**Density and mean nearest-neighbour distance of crystals that contain gold**

Using VASP with SCAN, we computed the density and mean nearest-neighbour distance of 8 crystals that contain gold, and the table reports the results. The mean atomic mass needs no calculation, since it follows from the chemical formula alone.

```json
[
  {"crystal": "MnAu4", "structure": "I4/m", "density (g/cm³)": 16.92, "mean atomic mass (u)": 168.56, "mean nearest-neighbour distance (Å)": 2.819},
  {"crystal": "Au2Pb", "structure": "cubic Laves", "density (g/cm³)": 15.79, "mean atomic mass (u)": 200.38, "mean nearest-neighbour distance (Å)": 2.979},
  {"crystal": "AuPb2", "structure": "I4/mcm", "density (g/cm³)": 13.21, "mean atomic mass (u)": 203.79, "mean nearest-neighbour distance (Å)": 3.016},
  {"crystal": "Cu3Au", "structure": "Cu3Au type", "density (g/cm³)": 12.65, "mean atomic mass (u)": 96.90, "mean nearest-neighbour distance (Å)": 2.620},
  {"crystal": "AlAu", "structure": "Fd-3m", "density (g/cm³)": 11.37, "mean atomic mass (u)": 111.98, "mean nearest-neighbour distance (Å)": 2.769},
  {"crystal": "Mn2NiAuSb2", "structure": "P-62m", "density (g/cm³)": 9.10, "mean atomic mass (u)": 101.51, "mean nearest-neighbour distance (Å)": 2.648},
  {"crystal": "AuPdSn8", "structure": "C222", "density (g/cm³)": 8.51, "mean atomic mass (u)": 125.31, "mean nearest-neighbour distance (Å)": 2.795},
  {"crystal": "ScAuSe2", "structure": "R-3m", "density (g/cm³)": 6.39, "mean atomic mass (u)": 99.97, "mean nearest-neighbour distance (Å)": 2.457}
]
```

As a rule, though not without exceptions, the crystals with the higher mean atomic masses also show the larger mean nearest-neighbour distances. ScAuSe2 runs against this trend. Its mean atomic mass is higher than that of Cu3Au (99.97 u against 96.90 u), yet its mean nearest-neighbour distance is smaller (2.457 Å against 2.620 Å).